Each of the 14 bismuth-doped crystals that contain germanium below is given with its change in volume per atom and substitution energy. These were calculated with PET-OMat-S in UPET.

| crystal | crystal structure | defect | change in volume (%) | substitution energy (eV) |
|---|---|---|---|---|
| Si8GeSn | R3m | Bi-doped, cell of 40 atoms | 0.590 | 1.04 |
| SiGeSn2 | R3m | Bi-doped, cell of 28 atoms | 1.409 | 0.77 |
| Si2Ge2SnC | P3m1 | Bi-doped, cell of 24 atoms | 2.162 | 1.27 |
| SiGe | P3m1 | Bi-doped, cell of 36 atoms | 2.187 | 1.38 |
| Si3Ge4Sn | Amm2 | Bi-doped, cell of 32 atoms | 2.393 | 1.28 |
| Si4GeC | P3m1 | Bi-doped, −2% biaxial strain in the (0001) plane, cell of 24 atoms | 2.455 | 2.24 |
| Si5Ge7 | P3m1 | Bi-doped, cell of 36 atoms | 2.579 | 1.16 |
| TaGe2 | P6_222 | Bi-doped, cell of 27 atoms | 2.839 | 2.10 |
| GeSiC2 | P-4m2 | Bi-doped, cell of 32 atoms | 2.914 | 3.68 |
| WSiGe | I4mm | Bi-doped, cell of 27 atoms | 3.159 | 2.97 |
| Mg2TiGeO6 | R3 | Bi-doped, cell of 40 atoms | 3.352 | 5.00 |
| Si5GeN8 | Pm | Bi-doped, cell of 42 atoms | 3.937 | 7.79 |
| SiGeS4 | I-4 | Bi-doped, cell of 30 atoms | 5.968 | 2.64 |
| Si3GeO8 | Cmmm | Bi-doped, cell of 24 atoms | 23.648 | 7.17 |

Most pairs of crystals follow one pattern. The one with the larger change in volume per atom also has the higher substitution energy. One exception is Bi-doped Si5Ge7 against Bi-doped SiGe. Bi-doped Si5Ge7 has the larger change in volume per atom (2.579 % against 2.187 %), but its substitution energy is lower: 1.16 eV against 1.38 eV.

Bi-doped SiGeS4 and Bi-doped GeSiC2 break the tendency too. Bi-doped SiGeS4 has the larger change in volume per atom, 5.968 % against 2.914 %. Yet its substitution energy is lower: 2.64 eV against 3.68 eV. At 23.648 %, the change in volume per atom of Bi-doped Si3GeO8 is the largest here. The change in volume per atom of Bi-doped Si8GeSn, 0.590 %, is the smallest. Defect energies are for neutral defects. Atoms are taken from or given to the pure elements.